Listed below are the band gap and lattice parameter a of 7 crystals of space group Fm-3m that contain rhodium, as calculated with PBEsol in VASP 6.6.1.

```
crystal    band gap (eV)  a (Å)
K2NaRhF6            1.95  8.346
Rb2NaRhF6           1.91  8.467
NaTl2RhF6           1.68  8.461
Fe3Rh               0.00  5.792
TiRh7               0.00  7.576
Rh7W                0.00  7.598
TiTaRh6             0.00  7.648
```

- At the top end of the lattice parameter a range stands Rb2NaRhF6 with 8.467 Å. The bottom end is Fe3Rh with 5.792 Å.
- Sorting by band gap brings out a trend: the lattice parameter a is mostly larger where the band gap is larger, even if not in every case.
- For K2NaRhF6 and Rb2NaRhF6 the tendency is reversed: band gap 1.95 eV against 1.91 eV, lattice parameter an 8.346 Å against 8.467 Å, so K2NaRhF6 has the larger band gap but the smaller lattice parameter a.
- The 3 crystals that contain sodium have a mean lattice parameter a of 8.425 Å. For the others, the mean is 7.153 Å.

The band gaps here come from PBEsol, which usually gives smaller values than are measured.